**Calculated Poisson's ratio, effective electron mass and longitudinal speed of sound of crystals that contain cadmium**

Below are the Poisson's ratio, effective electron mass and longitudinal speed of sound of 14 crystals that contain cadmium, obtained from PBEsol calculations in SIESTA.

```
crystal         structure  Poisson's ratio  electron mass (mₑ)  longitudinal speed of sound (km/s)
CdPdO2               Pmna             0.44                0.50                                4.70
Sc2CdO4            spinel             0.33                0.35                                6.82
ScCdPS                R3m             0.42                0.25                                4.76
ZnGa4CdO8           F-43m             0.34                0.21                                6.52
MgZn2CdO4            Amm2             0.41                0.18                                5.19
Zn2Cd2GeSnO8         Pmm2             0.37                0.15                                5.62
MgCd3Se2S2           Cmm2             0.37                0.13                                4.06
CdS           zinc blende             0.37                0.12                                4.23
Zn2CdHgS4           P-42m             0.36                0.12                                4.22
ZnCd3Te3Se            R3m             0.36                0.06                                3.42
ZnCd3TeSe3            R3m             0.37                0.06                                3.62
CdSe             wurtzite             0.38                0.06                                3.63
ZnCd3Te2Se2          Cmm2             0.36                0.06                                3.49
CdTe             wurtzite             0.37                0.06                                3.24
```

Crystals with a higher longitudinal speed of sound tend to have a larger effective electron mass as well. One departure from this trend concerns ZnGa4CdO8 and CdPdO2. Although the longitudinal speed of sound of ZnGa4CdO8 is higher (6.52 km/s versus 4.70 km/s), its effective electron mass is smaller (0.21 mₑ versus 0.50 mₑ). Comparing Zn2Cd2GeSnO8 with ScCdPS gives a further deviation, since Zn2Cd2GeSnO8 combines the higher longitudinal speed of sound (5.62 km/s, against 4.76 km/s for ScCdPS) with the smaller effective electron mass (0.15 mₑ, against 0.25 mₑ). With a longitudinal speed of sound of 4.70 km/s, CdPdO2 nearly matches ScCdPS at 4.76 km/s, yet the effective electron mass differs markedly, 0.50 mₑ against 0.25 mₑ.